# Comparing band gap, effective electron mass and volume per atom in crystals that contain aluminium

What the table holds is the band gap, effective electron mass and volume per atom of 8 crystals that contain aluminium, and every value comes from a PBEsol calculation run in GPAW. Calculated with PBEsol, band gaps usually fall short of the measured ones.

| crystal | band gap (eV) | electron mass (mₑ) | volume per atom (Å³) |
|---|---|---|---|
| LiAlH4 (I4_1/a) | 3.571 | 0.5 | 8.45 |
| AlAsO4 (P-42_1m) | 1.791 | 0.3 | 9.17 |
| BaTiAl2O6 (I-42m) | 1.451 | 1.4 | 10.56 |
| Al2AsPO8 (I-4) | 4.684 | 0.7 | 16.00 |
| Al8SbAs7 (Pm) | 1.203 | 0.1 | 23.66 |
| YAlSe3 (R32) | 1.036 | 0.6 | 24.17 |
| LiAl2AgTe4 (I-4) | 1.778 | 0.2 | 29.63 |
| LaAlGaSb3 (P3m1) | 0.310 | 0.1 | 33.58 |

As a rough rule in this table, a larger band gap goes along with a smaller volume per atom, with some exceptions. One exception is Al2AsPO8 against AlAsO4: Al2AsPO8 has the larger band gap (4.684 eV against 1.791 eV), yet its volume per atom is larger, 16.00 Å³ against 9.17 Å³. Nothing in the table has a band gap above that of Al2AsPO8, 4.684 eV, or below that of LaAlGaSb3, 0.310 eV.